# Films with (110) faces compared by ionisation energy and electron affinity

The 12 films with (110) faces in this table are compared by ionisation energy and electron affinity. The calculations used PBE and were run in Quantum ESPRESSO 7.5. Before these calculations, the structures had been relaxed with a different method, PBEsol.

| crystal | crystal structure | film | ionisation energy (eV) | electron affinity (eV) |
|---|---|---|---|---|
| BaO(110) | rock salt | 11.7 Å | 2.68 | 1.1 |
| RbBr(110) | rock salt | 14.5 Å | 5.47 | 1.6 |
| PbS(110) | rock salt | 8.3 Å | 4.53 | 3.2 |
| HfSiO4(110) | I4_1/amd | 9.3 Å | 7.88 | 3.3 |
| ScInN2(110) | – | 9 Å, Sc at the surface | 3.76 | 3.6 |
| Si(110) | diamond | 9.6 Å, H-capped | 4.72 | 3.7 |
| ZrPtSi(110) | half-Heusler | 10.7 Å | 3.83 | 3.7 |
| ZrCoBi(110) | half-Heusler | 10.9 Å | 3.98 | 3.8 |
| LaVN2F2(110) | Imma | 10.7 Å | 5.44 | 3.9 |
| GaP(110) | zinc blende | 7.7 Å | 5.35 | 4.1 |
| BAs(110) | – | 14 Å, As at the surface | 5.08 | 4.8 |
| AlIn2N3(110) | – | 11 Å, Al at the surface | 5.24 | 4.9 |

The electron affinity is largest for AlIn2N3(110) (4.9 eV) and smallest for BaO(110) (1.1 eV). Here the ionisation energy and the electron affinity do not vary together in any recognizable way. RbBr(110) and LaVN2F2(110) have nearly the same ionisation energy (5.47 eV and 5.44 eV) but clearly different electron affinities (1.6 eV and 3.9 eV).